I calculated the volume per atom, maximum zone-centre phonon frequency without LO shift and effective hole mass of 9 crystals of three elements with PBE in VASP and list the results in the table below. The mean atomic mass in the table is not a result of the calculations but follows directly from each formula.

```
crystal            volume per atom (Å³)  mean atomic mass (u)  max. phonon at Γ, no LO shift (cm⁻¹)  hole mass (mₑ)
CdPbSe2 (P3m1)                     34.8                119.39                                 167.6            0.65
Zn4TeSe3 (Cm)                      25.0                 78.25                                 208.4            0.21
LiAlTe2 (I-42d)                    30.7                 72.28                                 327.3            0.42
Ga4AsP3 (P-4m2)                    21.5                 55.84                                 362.2            0.16
AlAuS2 (P6_3/mmc)                  19.8                 72.02                                 481.9            0.64
ZrSO (P4/nmm)                      13.9                 46.43                                 550.0            0.48
ZrGeO4 (Pmmm)                      11.6                 37.98                                 832.9            2.13
ZrTiO4 (I4_1/amd)                  12.6                 33.85                                 875.5            3.21
Si2GeC3 (P6_3mc)                   11.0                 27.47                                 902.7            0.58
```

In general, the mean atomic mass is lower where the maximum zone-centre phonon frequency without LO shift is higher, although the trend is not strict. An exception: AlAuS2 has a higher maximum zone-centre phonon frequency without LO shift than Ga4AsP3 (481.9 cm⁻¹ against 362.2 cm⁻¹), yet its mean atomic mass of 72.02 u is higher than the 55.84 u of Ga4AsP3. The mean maximum zone-centre phonon frequency without LO shift is 752.8 cm⁻¹ for the 3 crystals that contain oxygen and 408.4 cm⁻¹ for those that do not.